The density of states near the Fermi level, density and volume per atom shown here for 11 crystals that contain gallium are calculated values. VASP 6.6.1 was used, with PBEsol as the method. The mean atomic mass is derived from the formula of each crystal rather than calculated.

```
crystal	structure	mean atomic mass (u)	DOS within 0.2 eV of the Fermi level (states/eV per atom)	density (g/cm³)	volume per atom (Å³)
GaCuSe2	I4_1/amd	72.8	0.40	6.797	17.8
MnGaSe2I	P2/m	81.9	0.30	5.321	25.6
GaHg2BC2	P-6m2	84.3	0.43	9.192	15.2
SrEuGa8	C2/m	79.7	0.35	6.596	20.1
Al7Ga	Cmmm	32.3	0.42	3.297	16.3
Al2Ga2Sb3P	R3m	73.7	0.04	4.567	26.8
LaGaTe2H2	Pmm2	77.6	0.22	6.309	20.4
Ga2SbAs3	P3m1	81.0	0.34	5.179	26.0
AlGaAuSb3	Imm2	109.8	0.38	6.351	28.7
Nb3Ga2	P4/mbm	83.6	0.40	8.484	16.4
GaCo2NiN	P4/mmm	52.1	0.67	8.483	10.2
```

For GaCo2NiN, a density of states near the Fermi level of 0.67 states/eV per atom is calculated, which is the highest in the table. The lowest density of states near the Fermi level is that of Al2Ga2Sb3P, 0.04 states/eV per atom. Density of states near the Fermi level and volume per atom tend to run in opposite directions: where the density of states near the Fermi level is higher, the volume per atom is mostly smaller. AlGaAuSb3 and LaGaTe2H2 go against this. Although the density of states near the Fermi level of AlGaAuSb3 (0.38 states/eV per atom) is higher than that of LaGaTe2H2 (0.22 states/eV per atom), a larger volume per atom is obtained for AlGaAuSb3: 28.7 Å³ against 20.4 Å³.